Below are 9 crystals that contain selenium. Their effective electron mass, effective hole mass and band gap come from r2SCAN+rVV10 calculations run in VASP. The crystal structures were relaxed beforehand with r2SCAN+D3(BJ), a different method from the one used for these values.

```
crystal      structure  electron mass (mₑ)  hole mass (mₑ)  band gap (eV)
AuSbP2Se6           C2               0.701            0.80            1.2
Mo2TeSe3          Imm2               0.699            1.09            0.9
NaSbP2Se6           C2               0.676            1.03            1.4
Zr2HfSe3S3        P3m1               0.607            0.33            0.9
CuSbP2Se6           C2               0.600            0.64            1.1
ZrHf3Se3S5          Pm               0.506            0.32            0.9
Ga3In5Se5S3         Pm               0.160            0.30            1.1
BiSbTeSe2          R3m               0.152            0.30            0.8
Ga2In4TeSe5         Cm               0.117            0.23            0.7
```

The effective electron mass and the effective hole mass tend to go together. A larger effective electron mass usually comes with a larger effective hole mass. AuSbP2Se6 and Mo2TeSe3 go the other way. Although the effective electron mass of AuSbP2Se6 is larger (0.701 mₑ versus 0.699 mₑ), its effective hole mass of 0.80 mₑ is smaller than the 1.09 mₑ found for Mo2TeSe3.

Averaged over the 3 crystals that contain phosphorus, the effective electron mass is 0.659 mₑ. Over the rest it is 0.373 mₑ. The effective electron mass is largest for AuSbP2Se6 (0.701 mₑ) and smallest for Ga2In4TeSe5 (0.117 mₑ).